We calculated the band gaps of 8 crystals that contain barium with PBE+U, running the calculations in VASP. The table gathers the results. Before these calculations, the crystal structures had been relaxed with a different method, PBEsol. The mean atomic mass is listed for convenience. It is taken from the formula, not from the calculations.

```
crystal	structure	mean atomic mass (u)	band gap (eV)
BaTiO3	R3m	46.6	2.55
BaZr3O6	P4/mmm	50.7	0.00
Ba2ZrTiO6	P4/mmm	51.0	2.63
BaZrO3	cubic perovskite	55.3	3.21
BaSnO3	cubic perovskite	60.8	0.89
BaCuPbO4	I4mm	67.4	0.00
BaSrHf2O6	P4/mmm	67.8	3.67
BaMnSb2	I4/mmm	108.9	0.00
```

It is worth checking whether band gap and mean atomic mass are related. In this table they show no clear connection.